## Computed formation energy and density of states near the Fermi level across crystals of space group I4/m

The table below lists the formation energy and density of states near the Fermi level of 8 crystals of space group I4/m. All values were calculated with PBE in VASP 6.6.1.

```
crystal    formation energy (eV/atom)  DOS within 0.2 eV of the Fermi level (states/eV per atom)
Sr2ZrNbO6                     -3.0631                                                      0.245
ZrRuPb2O6                     -1.7396                                                      0.294
Nb5Sb4                        -0.3091                                                      0.463
Re5As4                         0.1200                                                      0.673
Ca2NbRuO6                     -2.4133                                                      0.367
HfTi4N5                       -1.7263                                                      0.432
TiMo4                         -0.1235                                                      0.624
CoRePb2O6                     -1.2029                                                      0.437
```

No crystal here exceeds Re5As4 in formation energy, which reaches 0.1200 eV/atom, and none falls below Sr2ZrNbO6, which comes to -3.0631 eV/atom. As a rule, where the formation energy is higher, the density of states near the Fermi level is higher too. ZrRuPb2O6 and Ca2NbRuO6 go against this tendency: ZrRuPb2O6 has the higher formation energy (-1.7396 eV/atom against -2.4133 eV/atom), yet its density of states near the Fermi level is lower, 0.294 states/eV per atom against 0.367 states/eV per atom. Averaged over the 4 crystals that contain oxygen, the formation energy is -2.1047 eV/atom, and over the remaining ones it is -0.5097 eV/atom. Whether each of these crystals can actually be made is not something these calculations answer. Some of them exist only on paper.